Band gaps in a set of crystals of two elements

Here are 11 crystals of two elements. The columns show band gaps. These are calculated values. The method is LDA (VWN), and the program is FLEUR MaX-R8.1. The crystal structures were relaxed beforehand with LDA. The mean atomic mass is not a calculated result. It follows from the formula.

| crystal | band gap (eV) | mean atomic mass (u) |
|---|---|---|
| SnO2 (I4_1/amd) | 1.661 | 50 |
| SnO2 (fluorite) | 0.285 | 50 |
| AuSn (NiAs type) | 0.000 | 158 |
| VMn (CsCl type) | 0.000 | 53 |
| AlN (wurtzite) | 4.365 | 20 |
| Bi2Te (P-3m1) | 0.000 | 182 |
| ScN (P6_3/mmc) | 0.254 | 29 |
| In2O (Pn-3m) | 0.000 | 82 |
| ZrO2 (P4_2/nmc) | 3.944 | 41 |
| Cu2O (Pn-3m) | 0.709 | 48 |
| MgAg2 (cubic Laves) | 0.000 | 80 |

Compare the mean atomic mass with the band gap. Crystals with a higher mean atomic mass mostly have a smaller band gap. This is a tendency, not a rule. An exception is SnO2 (I4_1/amd) compared with ScN. Its mean atomic mass is higher: 50 u versus 29 u. Its band gap is larger: 1.661 eV versus 0.254 eV.